The following table gives the Young's modulus and bulk modulus of 11 crystals of space group P4/mmm, as calculated in Quantum ESPRESSO with PBEsol. The mean atomic mass in the table is not a result of the calculations. It follows directly from the formula.

```
crystal,Young's modulus (GPa),bulk modulus (GPa),mean atomic mass (u)
KNaI2,19,14,78.97
LaScP2,127,83,61.45
Mg3BN3,133,119,17.96
CuIr2,191,227,149.33
LiLa,31,25,72.92
ScGaN2,349,209,35.67
Mg3ZnSe3S,114,73,50.91
KNaF2,55,39,25.02
ScAlRh2,219,180,69.44
RbPbI2Br,20,19,125.27
Mg3ZnSe2S2,119,75,45.04
```

In most cases, a higher Young's modulus goes together with a higher bulk modulus. Compare ScGaN2 and CuIr2: the Young's modulus is higher for ScGaN2 (349 GPa as opposed to 191 GPa), yet the bulk modulus of ScGaN2 is lower, at 209 GPa against 227 GPa. Splitting the table by whether the crystals contain scandium gives 3 crystals with a mean Young's modulus of 232 GPa, and a mean of 85 GPa for the rest. Not all of these crystals are known to be makeable. Some exist only on paper, and calculations of this kind do not settle the question.